## Calculated minimum direct gaps of crystals that contain carbon

The table below lists the calculated minimum direct gaps of 14 crystals that contain carbon, obtained with HSE06 in Quantum ESPRESSO 7.5. The crystal structures used here had previously been relaxed with r2SCAN. Keep in mind that the mean atomic mass follows from the formula alone.

| crystal | structure | mean atomic mass (u) | minimum direct gap (eV) |
|---|---|---|---|
| Sc3C2Cl | P-3m1 | 32 | 1.309 |
| Sc3C2Br | P-3m1 | 40 | 1.378 |
| Sc3C2I | P-3m1 | 48 | 1.447 |
| TiSi4C5 | R3m | 22 | 1.995 |
| TiSi2C3 | P3m1 | 23 | 2.040 |
| TiSi3C4 | P3m1 | 23 | 2.187 |
| NaAuC2N2 | R-3 | 45 | 2.235 |
| ZrSi3C4 | Amm2 | 28 | 2.511 |
| HfSi3C4 | Amm2 | 39 | 2.511 |
| TiSi3C4 | Amm2 | 23 | 2.587 |
| Al4C3 | R-3m | 21 | 2.906 |
| CuCSN | P6_3mc | 30 | 3.613 |
| NaCO2 | P2_1/c | 17 | 5.146 |
| CsCN | Amm2 | 53 | 6.773 |

At the top of the range stands CsCN, with a minimum direct gap of 6.773 eV. At the bottom stands Sc3C2Cl, with 1.309 eV. Within this table, mean atomic mass and minimum direct gap show no clear relation. Averaged over the 3 crystals that contain nitrogen, the minimum direct gap comes to 4.207 eV, compared with 2.365 eV for the rest.